# Maximum zone-centre phonon frequency without LO shift and lattice parameter c in crystals of space group R-3m that contain sulfur

The table lists maximum zone-centre phonon frequency without LO shift and lattice parameter c for 10 crystals of space group R-3m that contain sulfur. All values were calculated with r2SCAN in VASP.

| crystal | max. phonon at Γ, no LO shift (cm⁻¹) | c (Å) |
|---|---|---|
| RbYS2 | 274 | 22.9642 |
| YTlS2 | 271 | 22.4954 |
| TlBiS2 | 244 | 22.2722 |
| TlSbS2 | 244 | 22.2343 |
| TlAsS2 | 265 | 22.1409 |
| KLuS2 | 286 | 21.9354 |
| Pb2TeS | 167 | 21.6214 |
| MgHgS2 | 389 | 21.5369 |
| PbSnS2 | 229 | 20.4304 |
| Mg2SeS | 351 | 18.4672 |

No clear link between maximum zone-centre phonon frequency without LO shift and lattice parameter c appears here.